This entry records the elastic constants C33 of 13 crystals that contain potassium. The values came from PBEsol calculations run in VASP. Mean atomic mass was not a result of the runs. It was worked out from each formula.

```
crystal	C33 (GPa)	mean atomic mass (u)
K4PdPt (R-3m)	22	76.32
K6SeS2 (I4/mmm)	34	41.96
KZnSb (P4/nmm)	35	75.41
KLiS (P6_3/mmc)	40	26.03
K4ZnAs2 (R-3m)	41	53.09
K2CdH4 (I4/mmm)	41	27.81
K4CdP2 (R-3m)	43	47.25
KSnP (P6_3mc)	48	62.93
K2Na2Br2O (I4/mmm)	50	42.85
KPb2PCl2 (P-6m2)	68	92.56
KNaAl2Te4 (I422)	70	78.31
K2BaMgP2O8 (P-3m1)	154	30.70
K2PdC2 (P-3m1)	281	41.73
```

The highest elastic constant C33 in the table was found for K2PdC2, at 281 GPa. The lowest elastic constant C33 was that of K4PdPt, at 22 GPa. No clear tendency linked the elastic constant C33 to the mean atomic mass among these crystals. Similar mean atomic mass did not mean similar elastic constant C33 here. For K6SeS2 and K2PdC2 the mean atomic mass was 41.96 u and 41.73 u, while the elastic constant C33 was 34 GPa and 281 GPa.